**Table of minimum direct gap and effective electron mass for sheets that contain tellurium**

Below are minimum direct gap and effective electron mass for 6 sheets that contain tellurium. They come from calculations with GLLB-SC, carried out in GPAW 26.7.0. The structures used here come from earlier relaxations with rev-vdW-DF2.

| crystal | form | minimum direct gap (eV) | electron mass (mₑ) |
|---|---|---|---|
| Ge4TeSeS2 | 2 layers | 1.6 | 0.215 |
| GeSnBi4Te8 | single layer | 1.6 | 0.121 |
| W2Te3Se | 2 layers | 1.5 | 0.544 |
| MoTeSe | 3 layers | 1.5 | 0.617 |
| MoTe2 | 3 layers | 1.5 | 0.527 |
| Sn2BiSb3Te8 | single layer | 1.3 | 0.119 |

Knowing the minimum direct gap of a crystal here says little about its effective electron mass. The largest effective electron mass in the table belongs to MoTeSe (0.617 mₑ), the smallest to Sn2BiSb3Te8 (0.119 mₑ). For the 3 entries that contain selenium, the mean effective electron mass is 0.459 mₑ. The remaining entries give 0.256 mₑ.